**Volume per atom and effective electron mass of crystals that contain sulfur**

For 10 crystals that contain sulfur, the volume per atom and effective electron mass below were calculated with r2SCAN in VASP 6.6.1.

| crystal | structure | volume per atom (Å³) | electron mass (mₑ) |
|---|---|---|---|
| CsLiMoS4 | F-43m | 40.236 | 3.13 |
| K2LiVS4 | Fddd | 25.894 | 1.72 |
| LiSbS2 | P3m1 | 25.580 | 0.88 |
| P2S5 | Fdd2 | 25.275 | 0.63 |
| MnGaS2I | P2/m | 24.912 | 0.62 |
| ZnCd2SeS2 | P3m1 | 24.508 | 0.14 |
| Ca3SeS2 | P-3m1 | 24.187 | 0.42 |
| KNbS3 | R3m | 23.881 | 0.44 |
| Zn7Se3S4 | R3m | 20.872 | 0.17 |
| HfTiPt2S8 | C2/m | 20.547 | 0.44 |

The largest effective electron mass belongs to CsLiMoS4, the smallest to ZnCd2SeS2. Where the effective electron mass is larger, the volume per atom is mostly larger as well.

Compare HfTiPt2S8 and ZnCd2SeS2: the effective electron mass is 0.44 mₑ against 0.14 mₑ, the volume per atom 20.547 Å³ against 24.508 Å³, so HfTiPt2S8 combines a larger effective electron mass with a volume per atom that is smaller. Averaged over the 3 crystals that contain lithium, the effective electron mass is 1.91 mₑ. The remaining crystals average 0.41 mₑ.